Table of volume per atom and density for crystals with the zinc-blende structure

For 11 crystals with the zinc-blende structure I calculated the volume per atom and density with r2SCAN+D4, running the calculations in VASP 6.6.1. The table lists the results. The mean atomic mass follows from the chemical formula alone, so it is not a computed result.

\begin{tabular}{lrrr}
\hline
crystal & volume per atom (Å³) & mean atomic mass (u) & density (g/cm³) \\
\hline
SiC & 10.25 & 20.0 & 3.247 \\
AlN & 10.33 & 20.5 & 3.295 \\
BAs & 13.56 & 42.9 & 5.249 \\
AlP & 20.30 & 29.0 & 2.370 \\
AlAs & 22.64 & 51.0 & 3.737 \\
HgS & 25.86 & 116.3 & 7.469 \\
InAs & 28.20 & 94.9 & 5.586 \\
AlSb & 29.26 & 74.4 & 4.221 \\
HgSe & 29.33 & 139.8 & 7.913 \\
InSb & 34.82 & 118.3 & 5.642 \\
HgTe & 35.09 & 164.1 & 7.766 \\
\hline
\end{tabular}

In this table HgTe reaches the largest volume per atom, 35.09 Å³, while SiC has the smallest volume per atom, 10.25 Å³. On the whole, a larger volume per atom goes with a higher mean atomic mass in this table. This does not hold for AlSb and HgS: AlSb has the larger volume per atom of the two, 29.26 Å³ against 25.86 Å³, and still the lower mean atomic mass, 74.4 u against 116.3 u. Of the crystals in the table, 3 contain mercury. Their mean volume per atom is 30.09 Å³, while the others average 21.17 Å³. The volume per atom rises at each step along AlN 10.33 Å³, AlP 20.30 Å³, AlAs 22.64 Å³, AlSb 29.26 Å³, where one element moves down its group.